Lattice parameter a, density and band gap across crystals of space group P-4m2

The table holds calculated lattice parameter a, density and band gap for 6 crystals of space group P-4m2. All runs used rMS-RPBEl in VASP 6.6.1.

| crystal | a (Å) | density (g/cm³) | band gap (eV) |
|---|---|---|---|
| Ga2AsP | 3.96 | 4.64 | 1.21 |
| RhIrMo6 | 4.95 | 11.88 | 0.00 |
| Al3AgAs2Se2 | 4.03 | 4.23 | 1.44 |
| Sc3AgAs2Se2 | 4.37 | 3.97 | 1.25 |
| Ga2BiAs | 4.27 | 6.31 | 0.00 |
| In3AgAs2Se2 | 4.32 | 5.44 | 0.00 |

Where the density is higher, the band gap is usually smaller. I note an exception in Al3AgAs2Se2 and Sc3AgAs2Se2. The density is 4.23 g/cm³ for Al3AgAs2Se2 and 3.97 g/cm³ for Sc3AgAs2Se2, and the band gap is 1.44 eV and 1.25 eV, so the band gap of Al3AgAs2Se2 is larger. Mean density: 4.55 g/cm³ for the 3 crystals that contain selenium, 7.61 g/cm³ for all others.